The defect formation energy and gap between filled and empty levels reported here for 11 point defects in crystals that contain beryllium are calculated values. I obtained them with PBE, as implemented in VASP, and list them in the table.

```json
[
  {"crystal": "BaBe3O4", "crystal structure": "P-62c", "defect": "Be vacancy (4-fold site), cell of 63 atoms", "defect formation energy (eV)": 7.91, "gap between filled and empty levels (eV)": 0.000},
  {"crystal": "ZnBe3O4", "crystal structure": "Amm2", "defect": "Be-on-Zn antisite, cell of 32 atoms", "defect formation energy (eV)": -3.01, "gap between filled and empty levels (eV)": 3.932},
  {"crystal": "LiBeAs", "crystal structure": "P4/nmm", "defect": "H interstitial, cell of 49 atoms", "defect formation energy (eV)": 1.62, "gap between filled and empty levels (eV)": 0.000},
  {"crystal": "Be2Al3GaO8", "crystal structure": "Pm", "defect": "O vacancy (site 6 of 8), cell of 41 atoms", "defect formation energy (eV)": 6.64, "gap between filled and empty levels (eV)": 3.328},
  {"crystal": "Zn2BeTeS2", "crystal structure": "Imm2", "defect": "Zn vacancy (next to 4 S), cell of 29 atoms", "defect formation energy (eV)": 2.62, "gap between filled and empty levels (eV)": 0.000},
  {"crystal": "LaBeSbO", "crystal structure": "P4/nmm", "defect": "Be interstitial, cell of 33 atoms", "defect formation energy (eV)": 1.89, "gap between filled and empty levels (eV)": 0.494},
  {"crystal": "Be3CdHgSe5", "crystal structure": "Imm2", "defect": "Se-on-Hg antisite, cell of 50 atoms", "defect formation energy (eV)": 1.25, "gap between filled and empty levels (eV)": 1.035},
  {"crystal": "Be4CdSe4S", "crystal structure": "Imm2", "defect": "Se vacancy (3-fold site), cell of 29 atoms", "defect formation energy (eV)": 3.21, "gap between filled and empty levels (eV)": 2.295},
  {"crystal": "MgBeO2", "crystal structure": "P3m1", "defect": "O vacancy (next to 3 Be and 1 Mg), cell of 35 atoms", "defect formation energy (eV)": 6.20, "gap between filled and empty levels (eV)": 1.852},
  {"crystal": "ZnBeO2", "crystal structure": "I-42d", "defect": "Zn vacancy, cell of 31 atoms", "defect formation energy (eV)": 4.67, "gap between filled and empty levels (eV)": 0.283},
  {"crystal": "BeCdSi2P4", "crystal structure": "I-4", "defect": "Cd vacancy, cell of 31 atoms", "defect formation energy (eV)": 2.57, "gap between filled and empty levels (eV)": 0.000}
]
```

In this table I find no clear relation between the defect formation energy and the gap between filled and empty levels.